Crystals that contain zinc: formation energy, volume per atom and band gap

For 12 crystals that contain zinc we calculated the formation energy, volume per atom and band gap with PBEsol, using GPAW 26.7.0, and the results are collected in the following table.

| crystal | structure | formation energy (eV/atom) | volume per atom (Å³) | band gap (eV) |
|---|---|---|---|---|
| Zn3Cd3Te5Se | P3m1 | -0.3887 | 29.82 | 0.281 |
| ZnSnBiP | I2_12_12_1 | 0.0188 | 27.49 | 0.000 |
| Zn5Te4Se | Imm2 | -0.4459 | 26.59 | 1.067 |
| Zn4Cd2Hg2P4Br3Cl | Fmm2 | -0.3908 | 25.39 | 1.207 |
| CaZn2BiAs | P3m1 | -0.4186 | 23.42 | 0.000 |
| MgZn3Se4 | Cm | -0.7897 | 23.31 | 1.452 |
| NaZn4Bi2 | R-3m | 0.0845 | 22.52 | 0.000 |
| SrZnGaPt | R3m | -0.6056 | 22.25 | 0.000 |
| MnZnSe2 | P-3m1 | -0.3099 | 18.67 | 0.000 |
| Zn3Pt10Sn3 | Amm2 | -0.4313 | 15.65 | 0.000 |
| ZrZnAl2N4 | Pm | -1.1193 | 11.93 | 2.437 |
| Mg4ZnHgO6 | P-3m1 | -2.0765 | 10.22 | 1.220 |

Of the crystals in the table, NaZn4Bi2 has the highest formation energy, at 0.0845 eV/atom, and Mg4ZnHgO6 has the lowest formation energy, at -2.0765 eV/atom. On the whole, the formation energy goes down as the band gap goes up: where the band gap is larger, the formation energy tends to be lower. The tendency does not hold everywhere. Compare Zn4Cd2Hg2P4Br3Cl and SrZnGaPt: the band gap is 1.207 eV for Zn4Cd2Hg2P4Br3Cl and 0.000 eV for SrZnGaPt, while the formation energy is -0.3908 eV/atom for Zn4Cd2Hg2P4Br3Cl and -0.6056 eV/atom for SrZnGaPt, so the formation energy of Zn4Cd2Hg2P4Br3Cl is higher.